The table below lists the band gap, lattice parameter b, mean nearest-neighbour distance and lattice parameter c of 6 crystals of space group Pbcn, all calculated with SCAN in VASP.

| crystal | band gap (eV) | b (Å) | mean nearest-neighbour distance (Å) | c (Å) |
|---|---|---|---|---|
| HfO2 | 5.3 | 5.70 | 2.0144 | 5.1698 |
| ZrO2 | 4.9 | 5.69 | 2.0427 | 5.2161 |
| Sc2O3 | 4.1 | 5.34 | 2.0700 | 5.4809 |
| TiO2 | 3.1 | 5.50 | 1.8763 | 4.8901 |
| SnO2 | 2.0 | 5.75 | 2.0353 | 5.2459 |
| In2O3 | 1.5 | 5.51 | 2.1428 | 5.6051 |

As a rule, though with exceptions, the mean nearest-neighbour distance is larger where the lattice parameter c is larger. Compare SnO2 and ZrO2: SnO2 has a lattice parameter c of 5.2459 Å and ZrO2 one of 5.2161 Å, so SnO2 has the larger lattice parameter c. Its mean nearest-neighbour distance is smaller, though: 2.0353 Å for SnO2, 2.0427 Å for ZrO2. The largest mean nearest-neighbour distance belongs to In2O3 (2.1428 Å), the smallest to TiO2 (1.8763 Å). TiO2 1.8763 Å, ZrO2 2.0427 Å, HfO2 2.0144 Å: a step down the group each time, but no steady rise or fall in the mean nearest-neighbour distance.